**Results for crystals of space group P2/m that contain carbon: lattice parameter a and lattice parameter b**

The table below gives the lattice parameter a and lattice parameter b of 9 crystals of space group P2/m that contain carbon, all calculated with PBE in CP2K.

| crystal | a (Å) | b (Å) |
|---|---|---|
| CrMoC2S2 | 4.78 | 3.0524 |
| ReMoC2S2 | 5.03 | 3.0681 |
| Ti2NbMoC4 | 5.35 | 3.0853 |
| TiTa2VC4 | 5.32 | 3.0955 |
| HfTi2MoC4 | 5.39 | 3.1146 |
| ReMoSe2C2 | 5.28 | 3.1309 |
| TiTaNb2C4 | 5.43 | 3.1373 |
| ReMoTe2C2 | 5.67 | 3.2360 |
| Ge3C | 6.09 | 3.6783 |

There is a general tendency for the lattice parameter a to be larger where the lattice parameter b is larger. ReMoSe2C2 goes against this: its lattice parameter b is larger than that of Ti2NbMoC4 (3.1309 Å against 3.0853 Å), yet its lattice parameter a is smaller (5.28 Å against 5.35 Å). The 6 crystals that contain molybdenum have a mean lattice parameter b of 3.1145 Å, compared with 3.3037 Å for the rest. The lattice parameter b ranges from 3.0524 Å for CrMoC2S2 up to 3.6783 Å for Ge3C.